Overview of the calculated lattice parameter a and lattice parameter b of crystals of space group P1 that contain chlorine

Listed below are the lattice parameter a and lattice parameter b of 12 crystals of space group P1 that contain chlorine, as calculated with PBE+D3(BJ) in VASP 6.6.1.

<table>
<tr><th>crystal</th><th>a (Å)</th><th>b (Å)</th></tr>
<tr><td>ZrHfBr7Cl</td><td>6.45</td><td>6.619</td></tr>
<tr><td>ZrBr3Cl</td><td>6.46</td><td>6.619</td></tr>
<tr><td>YTaBr5Cl3</td><td>6.47</td><td>6.489</td></tr>
<tr><td>YTaBr7Cl</td><td>6.50</td><td>6.549</td></tr>
<tr><td>HfTiBr5Cl3</td><td>6.20</td><td>6.360</td></tr>
<tr><td>Zr2Br5Cl3</td><td>6.37</td><td>6.500</td></tr>
<tr><td>YTaBr3Cl5</td><td>6.32</td><td>6.344</td></tr>
<tr><td>ZrHf2TiCl16</td><td>6.27</td><td>7.352</td></tr>
<tr><td>TiBrCl3</td><td>6.03</td><td>6.938</td></tr>
<tr><td>Zr2Br3Cl5</td><td>6.31</td><td>6.493</td></tr>
<tr><td>Ti2Br3Cl5</td><td>6.02</td><td>6.270</td></tr>
<tr><td>ZrHfBr2Cl6</td><td>6.28</td><td>6.439</td></tr>
</table>

Values of the lattice parameter b range from 6.270 Å for Ti2Br3Cl5 to 7.352 Å for ZrHf2TiCl16. No clear relation between lattice parameter a and lattice parameter b is apparent in this table.